For 14 crystals of space group P2_1/c, the density and mean nearest-neighbour distance were calculated with MACE-MPA-0+D3(BJ) in MACE 0.3.16. The results follow. Unlike the other columns, the mean atomic mass requires no calculation, only the formula.

| crystal | mean atomic mass (u) | density (g/cm³) | mean nearest-neighbour distance (Å) |
|---|---|---|---|
| BaPSe3 | 81.0 | 4.692 | 2.435 |
| GeBr4 | 78.4 | 3.660 | 2.307 |
| Sn5O6 | 62.7 | 5.877 | 2.093 |
| Ca2TaBiO6 | 56.6 | 6.718 | 2.121 |
| AgP2 | 56.6 | 5.248 | 2.281 |
| Y2ZrCdO6 | 47.7 | 5.772 | 2.155 |
| La2MgTiO6 | 44.6 | 6.066 | 2.064 |
| TeSeO6 | 37.8 | 5.631 | 1.848 |
| ZrTiO4 | 33.8 | 4.790 | 1.981 |
| Y2Si2O7 | 31.5 | 3.997 | 1.751 |
| NaHSeO4 | 23.9 | 2.989 | 1.569 |
| NaHSO4 | 17.2 | 2.391 | 1.467 |
| Na2Be2O3 | 16.0 | 2.938 | 1.805 |
| AlH3O3 | 11.1 | 2.538 | 1.111 |

A higher mean atomic mass generally goes with a larger mean nearest-neighbour distance. Compare Sn5O6 and Y2ZrCdO6. The mean atomic mass is higher for Sn5O6 (62.7 u) than for Y2ZrCdO6 (47.7 u), while the mean nearest-neighbour distance is smaller for Sn5O6 (2.093 Å) than for Y2ZrCdO6 (2.155 Å). The same holds for NaHSeO4 relative to Na2Be2O3. At 23.9 u, its mean atomic mass is higher than the 16.0 u of Na2Be2O3, yet its mean nearest-neighbour distance, 1.569 Å, is smaller than the 1.805 Å of Na2Be2O3. BaPSe3 shows the largest mean nearest-neighbour distance of the set, 2.435 Å, and AlH3O3 the smallest, 1.111 Å.